This page collects calculated outward shift of the neighbours, defect formation energy and maximum shift of a host atom for 7 silicon vacancies. The calculations used SevenNet-l3i5 in SevenNet.

| crystal | crystal structure | defect | mean outward shift of neighbours (Å) | defect formation energy (eV) | max. shift of a host atom (Å) |
|---|---|---|---|---|---|
| Si3Ge5 | Cm | Si vacancy (site 1 of 6), cell of 31 atoms | -0.31 | 1.58 | 0.499 |
| SiGeO4 | C222_1 | Si vacancy, cell of 23 atoms | -0.22 | 14.77 | 0.509 |
| NbSiP | P4/nmm | Si vacancy, cell of 23 atoms | -0.04 | 1.99 | 0.139 |
| Si3Ge5Sn2 | Cm | Si vacancy (site 2 of 3), cell of 29 atoms | -0.53 | 0.56 | 1.985 |
| Co2NiSi6 | P-3m1 | Si vacancy (next to 3 Co, 1 Ni and 6 Si), cell of 35 atoms | -0.01 | 1.68 | 0.041 |
| TiSi3O8 | P2/m | Si vacancy (site 1 of 2), cell of 47 atoms | 0.16 | 13.53 | 0.174 |
| Si6Ge9Sn | P3m1 | Si vacancy (site 5 of 6), cell of 47 atoms | -0.25 | 2.32 | 0.560 |

In this table, the outward shift of the neighbours tends to drop as the maximum shift of a host atom rises. The Si vacancy in SiGeO4 and the Si vacancy in Si3Ge5 go against this tendency. The Si vacancy in SiGeO4 has the larger maximum shift of a host atom (0.509 Å against 0.499 Å), but its outward shift of the neighbours is larger (-0.22 Å against -0.31 Å). These are neutral defects. Atoms removed or added are exchanged with the pure elements.